The following table contains substitution energy and maximum gap near the Fermi level for 14 point defects in crystals that contain gallium. The values were calculated with VASP 6.6.1 at the r2SCAN level.

\begin{tabular}{lrrrr}
\hline
crystal & crystal structure & defect & substitution energy (eV) & max. gap near the Fermi level (eV) \\
\hline
Ga5InP6 & P3m1 & Al-doped, cell of 36 atoms & -0.48 & 1.319 \\
Ga2HgSe4 & I-4 & S-doped, cell of 35 atoms & -0.10 & 1.404 \\
Ga5BP6 & P3m1 & S-doped, cell of 36 atoms & 0.65 & 0.817 \\
GaInP2 & Cm & Se-doped, cell of 36 atoms & 0.71 & 0.432 \\
LiGaTe2 & I-42d & Cd-doped, cell of 40 atoms & 0.94 & 2.071 \\
Zn2GaAgSe4 & I-42m & Cl-doped, cell of 32 atoms & 1.00 & 1.002 \\
MgGa2O4 & Imma & In-doped, cell of 56 atoms & 1.02 & 3.293 \\
SrGa2Te2Se2 & Cccm & I-doped, cell of 28 atoms & 1.10 & 1.212 \\
MgGa2SiN4 & I-42m & In-doped, cell of 40 atoms & 1.41 & 3.096 \\
Ga2InAs3 & P3m1 & C-doped, cell of 36 atoms & 2.44 & 0.381 \\
Al2GaIn3N6 & Cm & P-doped, cell of 24 atoms & 2.58 & 0.431 \\
YGaO3 & Pnma & Zn-doped, cell of 40 atoms & 3.08 & 4.288 \\
Ga5InN6 & P3m1 & Hg-doped, cell of 36 atoms & 4.94 & 1.028 \\
GaBN2 & P3m1 & Pb-doped, cell of 48 atoms & 6.55 & 0.874 \\
\hline
\end{tabular}

Within this set of crystals, the maximum gap near the Fermi level shows no evident dependence on the substitution energy. The 5 crystals that contain indium have a mean maximum gap near the Fermi level of 0.718 eV, the others one of 2.006 eV.

The defects are taken as neutral, and their energies refer to atoms exchanged with the pure elements.